This report covers 20 crystals that contain manganese. Their elastic constant C12, mean nearest-neighbour distance and formation energy were obtained from MACE-MPA-0 calculations carried out with MACE.

| crystal | C12 (GPa) | mean nearest-neighbour distance (Å) | formation energy (eV/atom) |
|---|---|---|---|
| Mg2Mn3AlSe8 (R-3m) | 46 | 2.583 | -0.73 |
| Ti2MnAl2FePt2 (P-4m2) | 79 | 2.613 | -0.70 |
| MnCoP (P-62m) | 61 | 2.253 | -0.65 |
| MnZn2Al2Ni3 (P4/mmm) | 104 | 2.503 | -0.37 |
| VMn2Al (Heusler) | 129 | 2.510 | -0.35 |
| Zr2Mn3Fe3N2 (P-4m2) | 92 | 2.098 | -0.32 |
| Mn2Ni3Pt3 (P4mm) | 164 | 2.593 | -0.25 |
| MnGaAgPt (F-43m) | 138 | 2.729 | -0.25 |
| MnPtTe2 (P-3m1) | 56 | 2.840 | -0.19 |
| Mn3FeGe4 (R3) | 62 | 2.398 | -0.15 |
| MnNi (CsCl type) | 141 | 2.541 | -0.07 |
| MnFeCo2Ni4 (P-4m2) | 129 | 2.500 | -0.06 |
| Mn2GaAu (P4/mmm) | 109 | 2.690 | -0.05 |
| MnCoPt6 (R-3m) | 213 | 2.689 | -0.01 |
| Mn2In8NiCu (P422) | 47 | 2.782 | 0.01 |
| MnFeCo (I4mm) | -34 | 2.467 | 0.02 |
| MnInCo2 (Heusler) | 124 | 2.608 | 0.05 |
| MnFe2Co (P-6m2) | 138 | 2.460 | 0.06 |
| MnFeNi2 (F-43m) | 156 | 2.464 | 0.06 |
| MnFe5 (P-3m1) | 18 | 2.458 | 0.09 |

Knowing the elastic constant C12 of a crystal in this table tells you little about its mean nearest-neighbour distance. Sorted from the highest elastic constant C12 to the lowest elastic constant C12, the list starts with MnCoPt6 at 213 GPa and ends with MnFeCo at -34 GPa.